Computed density, transverse speed of sound and Young's modulus for a set of crystals of space group R-3m

The following table contains the calculated density, transverse speed of sound and Young's modulus for 19 crystals of space group R-3m. All values were obtained with PET-MAD-S 1.6 in UPET 0.3.1.

\begin{tabular}{lrrr}
\hline
crystal & density (g/cm³) & transverse speed of sound (km/s) & Young's modulus (GPa) \\
\hline
ScVN2 & 5.286 & 5.539 & 401.82 \\
HfGe5N8 & 7.394 & 4.524 & 371.44 \\
Sn2SeS3 & 4.677 & 2.385 & 66.64 \\
Hg2AsI & 9.027 & 0.791 & 16.22 \\
Ta2Nb3P5 & 8.041 & 2.647 & 150.63 \\
ZrTaSi2 & 7.595 & 2.686 & 145.29 \\
Hf2GaC & 11.237 & 2.910 & 231.74 \\
Cs2Cd2Br3Cl3 & 4.424 & 1.869 & 39.61 \\
ZnGeTe2 & 6.537 & 2.187 & 78.31 \\
Ta6NbC7 & 13.454 & 3.196 & 348.12 \\
Ba2AuClO2 & 5.697 & 1.523 & 36.01 \\
Nb5CN4 & 8.050 & 3.330 & 241.38 \\
ZrMoSi2 & 5.824 & 3.053 & 143.70 \\
Cs2SnBr3Cl3 & 3.916 & 1.232 & 15.20 \\
GaAs & 5.221 & 2.675 & 93.43 \\
MgZnSe2 & 5.207 & 2.460 & 82.77 \\
Mg4AlIn3 & 4.471 & 2.230 & 58.07 \\
InSb & 6.995 & 1.934 & 66.95 \\
Sc2GeTe & 5.163 & 3.063 & 115.42 \\
\hline
\end{tabular}

The Young's modulus ranged from 15.20 GPa for Cs2SnBr3Cl3 to 401.82 GPa for ScVN2. A tendency was seen for the transverse speed of sound to be higher in crystals with a higher Young's modulus. For Ta2Nb3P5 and Sc2GeTe, the relation was reversed: Ta2Nb3P5 had the higher Young's modulus (150.63 GPa, compared with 115.42 GPa), yet its transverse speed of sound (2.647 km/s) was lower than that of Sc2GeTe (3.063 km/s).